Calculations with r2SCAN, performed in VASP 6.6.1, provide the defect formation energy and density of states near the Fermi level of 16 point defects in crystals that contain lithium, which are shown in the table.

| crystal | crystal structure | defect | defect formation energy (eV) | DOS within 0.4 eV of the Fermi level (states/eV per atom) |
|---|---|---|---|---|
| Ba3LiN | P6_3/mmc | Li vacancy, cell of 29 atoms | 0.4 | 0.756 |
| LiPd2Ge | Heusler | Li vacancy, cell of 31 atoms | 1.2 | 0.460 |
| LiMg14Zr | Amm2 | Mg vacancy (site 1 of 7), cell of 31 atoms | 0.9 | 0.456 |
| Li | bcc | Li vacancy, cell of 53 atoms | 0.6 | 0.454 |
| Li3In | I4/mmm | Li vacancy (site 2 of 2), cell of 31 atoms | 1.0 | 0.375 |
| Na2Li4HgPb | P4/mmm | Na-on-Pb antisite, cell of 32 atoms | 1.8 | 0.368 |
| LiPd2Sn | Heusler | Sn-on-Li antisite, cell of 32 atoms | 1.5 | 0.367 |
| LiTi2O4 | spinel | O vacancy, cell of 27 atoms | 6.4 | 0.362 |
| Li5Tl2 | R-3m | Li vacancy (site 2 of 3), cell of 27 atoms | 1.0 | 0.352 |
| Li3Pb | Fm-3m | Li vacancy (next to 4 Li and 4 Pb), cell of 31 atoms | 0.7 | 0.324 |
| Li2CdPd | Heusler | Pd vacancy, cell of 31 atoms | 1.2 | 0.320 |
| Li2CdAu | Heusler | Au-on-Li antisite, cell of 32 atoms | 0.2 | 0.268 |
| Li2AuGe | F-43m | Au vacancy, cell of 31 atoms | 1.9 | 0.267 |
| LiGa2Pd | Heusler | Pd vacancy, cell of 31 atoms | 2.4 | 0.248 |
| Li2Si | R-3m | Li vacancy (11-fold site), cell of 23 atoms | 0.8 | 0.172 |
| Li2Ga2SiGe | P-4m2 | Ga-on-Si antisite, cell of 24 atoms | -0.3 | 0.102 |

The highest density of states near the Fermi level in the table belongs to the Li vacancy in Ba3LiN (0.756 states/eV per atom), while the Ga-on-Si antisite in Li2Ga2SiGe has the lowest (0.102 states/eV per atom). The density of states near the Fermi level does not follow the defect formation energy in any evident way here.